### Films that contain cadmium: computed band gap, ionisation energy and surface energy

For 9 films that contain cadmium, the band gap, ionisation energy and surface energy were obtained from PBEsol calculations carried out in Quantum ESPRESSO 7.5, and the results are compiled below.

| crystal | crystal structure | film | band gap (eV) | ionisation energy (eV) | surface energy (J/m²) |
|---|---|---|---|---|---|
| Zn3CdO4(11-20) | P3m1 | 4.9 Å | 1.324 | 5.93 | 0.915 |
| SrCdSbF(100) | P4/nmm | 8.9 Å | 0.539 | 3.08 | 0.565 |
| MgCd2C3N6(010) | C2/m | 10.3 Å | 2.321 | 5.05 | 0.509 |
| MgZn3Cd2S6(10-10) | P31m | 5.9 Å | 2.502 | 6.21 | 0.439 |
| CdSb(001) | Pbca | 17.1 Å | 0.389 | 4.43 | 0.315 |
| Zn2Cd2TeSe3(010) | Cm | 6.3 Å | 1.795 | 5.62 | 0.282 |
| CdTe(11-20) | wurtzite | 9.2 Å | 1.637 | 5.41 | 0.234 |
| CdHgTeS(11-20) | R3m | 6.5 Å | 0.971 | 5.36 | 0.223 |
| Zn3Cd2Te2S3(11-20) | R3m | 4.1 Å | 2.495 | 5.80 | 0.206 |

A broad positive correlation between ionisation energy and band gap is observed, with a higher ionisation energy mostly going together with a larger band gap. One counterexample is found in Zn3CdO4(11-20), whose ionisation energy is higher than that of MgCd2C3N6(010) (5.93 eV against 5.05 eV) while its band gap is smaller (1.324 eV against 2.321 eV).